The following table gives the calculated maximum atomic spin moment and density of states near the Fermi level of 7 films that contain aluminium. The calculations were carried out with r2SCAN in the unnamed plane-wave code. All calculations were performed on structures that had been relaxed with PBE beforehand.

```json
[
  {"crystal": "Ti2AlPt(110)", "crystal structure": "–", "film": "8 Å, Pt at the surface", "max. spin moment of an atom (μB)": 1.10, "DOS within 0.2 eV of the Fermi level (states/eV per atom)": 0.835},
  {"crystal": "TiAl2Ni(100)", "crystal structure": "I4/mmm", "film": "6.5 Å", "max. spin moment of an atom (μB)": 1.04, "DOS within 0.2 eV of the Fermi level (states/eV per atom)": 0.697},
  {"crystal": "Ti2AlGa(110)", "crystal structure": "–", "film": "8 Å, Ga at the surface", "max. spin moment of an atom (μB)": 0.82, "DOS within 0.2 eV of the Fermi level (states/eV per atom)": 0.645},
  {"crystal": "AlFe6AsN2(100)", "crystal structure": "I-42m", "film": "7.8 Å", "max. spin moment of an atom (μB)": 2.34, "DOS within 0.2 eV of the Fermi level (states/eV per atom)": 0.636},
  {"crystal": "MnAlNiSi(110)", "crystal structure": "F-43m", "film": "8.0 Å", "max. spin moment of an atom (μB)": 3.57, "DOS within 0.2 eV of the Fermi level (states/eV per atom)": 0.619},
  {"crystal": "Mn4Al6Co5Ni5(110)", "crystal structure": "–", "film": "10 Å, Mn at the surface", "max. spin moment of an atom (μB)": 3.76, "DOS within 0.2 eV of the Fermi level (states/eV per atom)": 0.520},
  {"crystal": "Al2Fe3Ni5(101)", "crystal structure": "–", "film": "10 Å, Al at the surface", "max. spin moment of an atom (μB)": 3.01, "DOS within 0.2 eV of the Fermi level (states/eV per atom)": 0.519}
]
```

In general, a higher density of states near the Fermi level is accompanied by a smaller maximum atomic spin moment, although the relation is not strict. The tendency does not hold for Ti2AlPt(110) and Ti2AlGa(110). Here Ti2AlPt(110) has the higher density of states near the Fermi level (0.835 states/eV per atom, against 0.645 states/eV per atom for Ti2AlGa(110)), but its maximum atomic spin moment, 1.10 μB, is larger than the 0.82 μB found for Ti2AlGa(110). For Ti2AlGa(110) and AlFe6AsN2(100) the density of states near the Fermi level is practically the same, 0.645 states/eV per atom against 0.636 states/eV per atom. The maximum atomic spin moment, however, is 0.82 μB in the one case and 2.34 μB in the other.